Below are the lattice parameter a and band gap of 7 crystals of space group P-3m1 that contain phosphorus, each calculated with PBEsol using ABINIT 10.8.3.

```
crystal  a (Å)  band gap (eV)
Mg3P2    4.138           1.12
Mg3AsP   4.199           1.02
SrZn2P2  4.043           0.71
CaBe2P2  3.712           0.62
MgBe2P2  3.626           0.57
Be2PbP2  3.701           0.00
Be2HgP2  3.635           0.00
```

For lattice parameter a, the range runs from 3.626 Å for MgBe2P2 up to 4.199 Å for Mg3AsP. On the whole, the lattice parameter a follows the band gap: a larger band gap mostly comes with a larger lattice parameter a. I note an exception in MgBe2P2 and Be2PbP2. The band gap is 0.57 eV for MgBe2P2 and 0.00 eV for Be2PbP2, and the lattice parameter a is 3.626 Å and 3.701 Å, so the lattice parameter a of MgBe2P2 is smaller. Mean lattice parameter a: 3.668 Å for the 4 crystals that contain beryllium, 4.127 Å for all others. PBEsol usually gives band gaps smaller than those measured.